The table below lists the minimum direct gap and mean nearest-neighbour distance of 11 crystals that contain potassium, as they were calculated with PBEsol in VASP 6.6.1.

```
crystal,structure,minimum direct gap (eV),mean nearest-neighbour distance (Å)
ThK2F6,P-62m,6.686,2.40
K2ClF,P4/mmm,5.090,2.95
KNa2Cl3,Immm,4.880,2.82
KLiH2O2,Pm,3.120,1.39
KAs4IO6,P6/mmm,2.916,2.08
K3SbO4,P-43n,2.730,2.19
KLaSn2O6,I-42m,1.694,2.17
K2LiInCl6,P4/mmm,1.657,2.63
KNiPS4,P4_2/mnm,0.919,2.25
CsKInAgCl6,P4/nmm,0.768,2.75
KLiTaNbS6,R3,0.690,2.42
```

No clear relation between the minimum direct gap and the mean nearest-neighbour distance appeared in this table.

Whether every one of these crystals could be made was not settled by such calculations. Some were known only on paper.